What follows is a table of 16 films with (11-20) faces that contain oxygen together with their band gap, ionisation energy and electron affinity. The values are not measured but calculated, using PBE as implemented in CP2K.

| crystal | crystal structure | film | band gap (eV) | ionisation energy (eV) | electron affinity (eV) |
|---|---|---|---|---|---|
| AlGaO3(11-20) | R-3 | 4.9 Å | 1.96 | 6.76 | 4.79 |
| CuScO2(11-20) | P6_3/mmc | 8.1 Å | 2.09 | 4.25 | 2.15 |
| LiO(11-20) | P6_3/mmc | 7.9 Å | 1.81 | 4.73 | 2.92 |
| YCuO2(11-20) | R-3m | 3.5 Å | 2.47 | 4.90 | 2.43 |
| SrSb2O6(11-20) | P-31m | 8.1 Å | 1.75 | 7.17 | 5.42 |
| Cs2O(11-20) | R-3m | 8.5 Å | 0.61 | 2.04 | 1.43 |
| GaCuO2(11-20) | P6_3/mmc | 7.6 Å | 0.41 | 4.75 | 4.34 |
| YCuTeO(11-20) | P3m1 | 8.0 Å | 1.69 | 4.15 | 2.46 |
| BaCO3(11-20) | R3m | 10.8 Å | 3.92 | 5.11 | 1.19 |
| YBiO3(11-20) | P3m1 | 5.6 Å | 2.27 | 4.25 | 1.98 |
| Mg3SeO2(11-20) | P-3m1 | 6.6 Å | 0.64 | 4.42 | 3.77 |
| BaHgO2(11-20) | R-3m | 6.3 Å | 1.95 | 3.91 | 1.97 |
| LaYO3(11-20) | P3m1 | 9.5 Å | 2.82 | 4.05 | 1.23 |
| Na2TaNbO6(11-20) | R-3 | 5.5 Å | 3.51 | 5.97 | 2.45 |
| SrMoGeO6(11-20) | P312 | 7.7 Å | 1.34 | 7.28 | 5.94 |
| La2AlFeO6(11-20) | R-3 | 11.1 Å | 0.58 | 5.00 | 4.42 |

A tendency can be seen between the two properties, in that a larger electron affinity usually comes with a higher ionisation energy. Compare YCuTeO(11-20) and BaCO3(11-20). Although the electron affinity of YCuTeO(11-20) is larger (2.46 eV against 1.19 eV), its ionisation energy (4.15 eV) is lower than the 5.11 eV of BaCO3(11-20).